The electronic permittivity and band gap in this table belong to 6 crystals that contain caesium and result from calculations with PBE+D4 in VASP. Before these calculations, another method, PBEsol, relaxed the structures. The column with the mean atomic mass follows from the formula and does not depend on the calculations. Expect the band gaps here to be smaller than measured values, as is usual for PBE+D4.

<table>
<tr><th>crystal</th><th>electronic relative permittivity</th><th>mean atomic mass (u)</th><th>band gap (eV)</th></tr>
<tr><td>CsCl (zinc blende)</td><td>2.018</td><td>84.18</td><td>4.42</td></tr>
<tr><td>CsCl (P6_3/mmc)</td><td>2.141</td><td>84.18</td><td>4.54</td></tr>
<tr><td>CsCl (rock salt)</td><td>2.472</td><td>84.18</td><td>5.04</td></tr>
<tr><td>Cs4IClF2 (P4/m)</td><td>2.759</td><td>91.50</td><td>3.30</td></tr>
<tr><td>Cs2IF (P4/mbm)</td><td>2.830</td><td>102.93</td><td>3.26</td></tr>
<tr><td>CsCl (CsCl type)</td><td>2.929</td><td>84.18</td><td>5.35</td></tr>
</table>

CsCl (CsCl type) has the largest band gap in the table, 5.35 eV, and Cs2IF has the smallest, 3.26 eV. The band gap and the mean atomic mass mostly move in opposite directions: where the band gap is larger, the mean atomic mass is usually lower.